# A table of effective hole mass, effective electron mass and minimum direct gap for crystals of four elements

All of the numbers in the following table come from calculations with r2SCAN+D3(BJ), run in the unnamed plane-wave code. They give the effective hole mass, effective electron mass and minimum direct gap of 10 crystals of four elements.

```
crystal,hole mass (mₑ),electron mass (mₑ),minimum direct gap (eV)
H4SeCN2 (Pnma),1.12,1.4,3.333
LuYSe2F2 (R-3m),0.43,0.5,3.135
MgCu2SiS4 (I-42m),0.74,0.3,2.215
Mg2ZnCdSe4 (Pm),0.46,0.2,2.203
LiIn2AgS4 (I-4),0.56,0.2,1.780
YSc2InN4 (P2/m),0.44,0.3,1.186
Zn5CdTe5Se (P3m1),0.34,0.1,0.930
AlB5P3N3 (Amm2),0.24,0.3,0.794
YSc2AlN4 (I4/mmm),0.39,0.3,0.747
Sb6Te4Se4S (Cm),0.24,0.2,0.385
```

If we sort the table by minimum direct gap, H4SeCN2 comes out on top with 3.333 eV, and Sb6Te4Se4S sits at the bottom with 0.385 eV. The minimum direct gap and the effective hole mass generally go up together here: where the minimum direct gap is larger, the effective hole mass is usually larger too. We should not expect the rule to hold for every pair. For LuYSe2F2 and LiIn2AgS4, the minimum direct gap values are 3.135 eV and 1.780 eV, so LuYSe2F2 has the larger one, but the effective hole mass values are 0.43 mₑ and 0.56 mₑ, and the effective hole mass of LuYSe2F2 is smaller.